### Distance to the site's neighbours and change in volume per atom in a set of point defects in crystals that contain yttrium

Listed here are 12 point defects in crystals that contain yttrium together with their distance to the site's neighbours and change in volume per atom, each value having been calculated at the PBEsol level in VASP 6.6.1.

| crystal | crystal structure | defect | mean distance to neighbours (Å) | change in volume (%) |
|---|---|---|---|---|
| LaY2 | P-6m2 | 25% Ca | 3.6554 | 3.3 |
| YIr2Si2 | P4/nmm | Zr-doped, cell of 30 atoms | 3.1300 | -0.8 |
| Y2Zn17 | R-3m | 5.88% Ni | 2.7603 | -1.4 |
| LuYN2 | P-3m1 | 5.56% S | 2.5911 | 2.2 |
| YScIn2N4 | R3m | 25% O | 2.5376 | 7.2 |
| LaYNb2O8 | C2 | 12.5% P | 2.5056 | 12.2 |
| YRh2Si2 | I4/mmm | Pt-doped, cell of 25 atoms | 2.4289 | 0.2 |
| YSc2In2N5 | R-3m | 6.67% C | 2.3563 | 0.7 |
| Y2TaNbO8 | C2 | Sc-doped, cell of 24 atoms | 2.2602 | -2.6 |
| YGa4InN6 | Cm | 16.7% C | 2.1864 | 1.4 |
| Y2Nb2SeSN4 | P-6m2 | 8.33% C | 2.1627 | 0.6 |
| YAl3O6 | R3 | Hf-doped, cell of 40 atoms | 2.0653 | -0.3 |

The values of the distance to the site's neighbours and the change in volume per atom vary independently of each other in this table, as far as can be seen. The distance to the site's neighbours is largest for LaY2 with 25% Ca, with 3.6554 Å, and smallest for Hf-doped YAl3O6, with 2.0653 Å.